## Crystals that contain lutetium compared by elastic constant C13 and transverse speed of sound

The values of elastic constant C13 and transverse speed of sound in this table are calculated, not measured. They come from PET-OMat-S runs in UPET 0.3.1 for 8 crystals that contain lutetium.

```
crystal    structure  C13 (GPa)  transverse speed of sound (km/s)
Lu2Pd2Sn      P4/mbm      70.60                              1.85
Lu2O3          P-3m1     103.74                              2.10
TbLuTe2         R-3m      57.91                              1.61
Lu3AsSe3         R3m      36.59                              1.80
Lu2MgC2        P-3m1      74.42                              2.32
LaLuAl2O6      P-3m1     138.84                              3.32
DyLuIr6B4     P6/mmm     207.27                              2.73
LuPt5         P6/mmm     121.21                              2.00
```

The transverse speed of sound and the elastic constant C13 tend to rise together. Some crystals do not follow this. Compare Lu2MgC2 with LuPt5. The transverse speed of sound of Lu2MgC2 is higher, at 2.32 km/s versus 2.00 km/s. Its elastic constant C13, at 74.42 GPa versus 121.21 GPa, is lower all the same. The elastic constant C13 is highest for DyLuIr6B4, with 207.27 GPa. It is lowest for Lu3AsSe3, with 36.59 GPa.